The table holds calculated electron affinity and band gap. It covers 11 films that contain oxygen. The method is PBE, and the program is SIESTA. Geometries were taken from an r2SCAN relaxation done beforehand.

```
crystal	crystal structure	film	electron affinity (eV)	band gap (eV)
ZrGeO4(100)	Cmmm	9.8 Å	6.898	0.5
Ba2TaBiO6(010)	C2/m	9.1 Å	3.096	1.0
MgZn3Cd2O6(10-10)	P31m	15.3 Å	4.474	1.1
HfSiO4(010)	Cmmm	9.8 Å	5.576	1.1
Ca2PbO4(010)	Pbam	9.7 Å	3.139	1.7
MoPbO4(001)	I4_1/a	9.0 Å	4.170	2.5
Ba2YNbO6(110)	Fm-3m	12.0 Å	2.116	2.8
KNO3(11-20)	R3m	8.3 Å	2.791	3.0
ZrHfO4(001)	P-42_1m	19.3 Å	1.791	3.4
ZrO2(001)	P2_1/c	5.2 Å	3.027	3.9
NaBrO3(001)	P2_13	10.0 Å	2.090	4.4
```

The electron affinity ranges from 1.791 eV for ZrHfO4(001) to 6.898 eV for ZrGeO4(100). Crystals with a larger band gap mostly have a smaller electron affinity.

MoPbO4(001) and Ba2TaBiO6(010) are one exception to this. The band gap of MoPbO4(001) is larger (2.5 eV against 1.0 eV). Its electron affinity is larger (4.170 eV against 3.096 eV). ZrO2(001) and Ba2YNbO6(110) likewise break the pattern. The band gap is larger for ZrO2(001) (3.9 eV) than for Ba2YNbO6(110) (2.8 eV). The electron affinity of ZrO2(001) (3.027 eV) is still larger than that of Ba2YNbO6(110) (2.116 eV).